Using revTPSS within VASP 6.6.1, we calculated the minimum direct gap, density and mean nearest-neighbour distance of 14 crystals that contain magnesium. The results are collected in the table.

```
crystal,minimum direct gap (eV),density (g/cm³),mean nearest-neighbour distance (Å)
KMgP (P4/nmm),1.931,2.1,2.90
MgS (rock salt),3.998,2.6,2.61
NaMgAs (P4/nmm),1.225,2.9,2.79
Mg3SO2 (P-3m1),0.504,3.2,2.25
MgO (rock salt),4.678,3.5,2.11
Mg4SiSnO8 (P3m1),2.956,3.9,1.87
Mg3Sb2 (P-3m1),1.298,4.0,2.89
MgSe (NiAs type),2.721,4.2,2.74
Mg2GeO4 (spinel),3.344,4.3,1.87
KMgBi (P4/nmm),0.551,4.4,3.23
Mg2SnO4 (spinel),1.967,4.8,2.02
NaMgBi (P4/nmm),0.279,4.9,3.09
Mg2TaAlO6 (P4/mmm),2.623,5.2,1.99
CsMgBi (P4/nmm),0.735,5.2,3.31
```

The data indicate an inverse tendency: where the mean nearest-neighbour distance is larger, the minimum direct gap is mostly smaller. A counterexample is given by KMgP and Mg3SO2. With a mean nearest-neighbour distance of 2.90 Å, KMgP exceeds Mg3SO2 (2.25 Å) in this respect, but its minimum direct gap, 1.931 eV, is larger than the 0.504 eV found for Mg3SO2. Likewise, MgS does not follow the trend when compared with Mg2TaAlO6: its mean nearest-neighbour distance is larger (2.61 Å against 1.99 Å), whereas its minimum direct gap, at 3.998 eV, is larger than the 2.623 eV of Mg2TaAlO6.